## Electron affinity, minimum direct gap and mean nearest-neighbour distance across films with (110) faces

Listed are 7 films with (110) faces with their electron affinity, minimum direct gap and mean nearest-neighbour distance, as calculated with LDA in the unnamed code.

| crystal | crystal structure | film | electron affinity (eV) | minimum direct gap (eV) | mean nearest-neighbour distance (Å) |
|---|---|---|---|---|---|
| GaSb(110) | zinc blende | 12.8 Å | 4.3 | 0.68 | 2.609 |
| PbTe(110) | rock salt | 4.5 Å | 3.9 | 1.12 | 2.982 |
| AlAgTe2(110) | I-42d | 8.8 Å | 4.2 | 1.44 | 2.597 |
| AlN(110) | zinc blende | 4.6 Å | 3.8 | 2.13 | 1.807 |
| SiS2(110) | I-42d | 9.5 Å | 4.5 | 2.27 | 2.074 |
| BN(110) | zinc blende | 15.3 Å | 4.5 | 2.93 | 1.525 |
| Li2SiO3(110) | Cmc2_1 | 4.6 Å | 2.7 | 4.27 | 1.655 |

Across these crystals, the electron affinity gives no clear indication of the minimum direct gap.